In the table, 9 crystals of the WC type appear with their lattice parameter c, elastic constant C13 and Grüneisen parameter. Each value was calculated with PET-OMAD-S in UPET.

| crystal | c (Å) | C13 (GPa) | Grüneisen parameter at 300 K |
|---|---|---|---|
| WP | 3.1954 | 217.5 | 1.37 |
| NbAs | 3.4920 | 132.3 | 1.68 |
| CuPt | 4.2773 | 120.5 | 2.65 |
| ZrS | 3.4269 | 95.5 | 1.45 |
| ZrSe | 3.6051 | 91.7 | 1.50 |
| ZrTe | 3.8575 | 81.1 | 1.55 |
| LiPt | 4.2036 | 45.4 | 1.10 |
| LiPd | 4.1417 | 35.1 | 1.35 |
| LiIr | 4.3575 | 26.4 | 1.79 |

The table showed a tendency for the elastic constant C13 to be lower in crystals whose lattice parameter c was larger. This did not hold for CuPt and ZrTe. Although the lattice parameter c was larger for CuPt (4.2773 Å) than for ZrTe (3.8575 Å), the elastic constant C13 of CuPt (120.5 GPa) was higher than that of ZrTe (81.1 GPa).